**Crystals that contain tellurium: Poisson's ratio, volume per atom, longitudinal speed of sound and transverse speed of sound**

The table below lists the Poisson's ratio, volume per atom, longitudinal speed of sound and transverse speed of sound of 8 crystals that contain tellurium, all calculated with SevenNet-0+D3(BJ) in SevenNet.

```
crystal     structure  Poisson's ratio  volume per atom (Å³)  longitudinal speed of sound (km/s)  transverse speed of sound (km/s)
K3NaTe2O8       P-3m1           0.3207                17.593                                 3.7                               1.9
Ga4GeSb2Te         Cm           0.3608                27.775                                 3.2                               1.5
Cd4TeSeS2        P3m1           0.3969                28.260                                 3.5                               1.4
ZnCdTe2            Cm           0.3828                31.236                                 3.2                               1.4
InCdAsTe          R3m           0.3764                31.446                                 3.2                               1.4
SrLi3InTe4      P-43m           0.3522                32.755                                 3.0                               1.4
MgCdHg2Te4         Pm           0.4076                34.566                                 2.8                               1.1
RbK3Na4Te4      P-43m           0.4048                38.767                                 2.6                               1.0
```

For the volume per atom, the extremes are RbK3Na4Te4 (38.767 Å³) and K3NaTe2O8 (17.593 Å³), the former being the largest and the latter the smallest. There is a tendency, rather than a strict rule, for a larger volume per atom to accompany a lower transverse speed of sound.